Calculated ionisation energy, electron affinity and band gap of films with (11-20) faces that contain arsenic

The table lists the calculated ionisation energy, electron affinity and band gap of 9 films with (11-20) faces that contain arsenic, obtained at the HSE06 level with VASP 6.6.1. The atomic positions and cells came from an earlier relaxation with PBE.

| crystal | crystal structure | film | ionisation energy (eV) | electron affinity (eV) | band gap (eV) |
|---|---|---|---|---|---|
| In2SbAs(11-20) | P3m1 | 4.5 Å | 5.54 | 3.345 | 2.19 |
| AlInAsP(11-20) | R3m | 4.1 Å | 6.02 | 3.362 | 2.66 |
| AlIn2SbAs2(11-20) | P3m1 | 4.4 Å | 5.60 | 3.434 | 2.17 |
| Mg2AsI(11-20) | R3m | 8.8 Å | 5.54 | 3.534 | 2.00 |
| Cd2AsCl(11-20) | P3m1 | 6.7 Å | 5.65 | 3.926 | 1.72 |
| Mg2Sn2BiAs3(11-20) | – | 9 Å, Bi at the surface | 5.08 | 4.279 | 0.80 |
| Mg2Sn2SbAs3(11-20) | – | 9 Å, Sb at the surface | 5.37 | 4.440 | 0.93 |
| GaAlAs2(11-20) | R3m | 6.1 Å | 5.61 | 4.687 | 0.92 |
| Al5As4P(11-20) | R3m | 6.0 Å | 5.86 | 4.897 | 0.96 |

Broadly, the crystals with the larger electron affinities were those with the smaller band gaps. A counterexample came from Al5As4P(11-20) and Mg2Sn2BiAs3(11-20): with 4.897 eV the electron affinity of Al5As4P(11-20) was larger than the 4.279 eV of Mg2Sn2BiAs3(11-20), but its band gap of 0.96 eV was larger than 0.80 eV.

The mean band gap was 2.34 eV for the 3 crystals that contain indium and 1.22 eV for the remainder. The largest band gap belonged to AlInAsP(11-20) (2.66 eV), the smallest to Mg2Sn2BiAs3(11-20) (0.80 eV).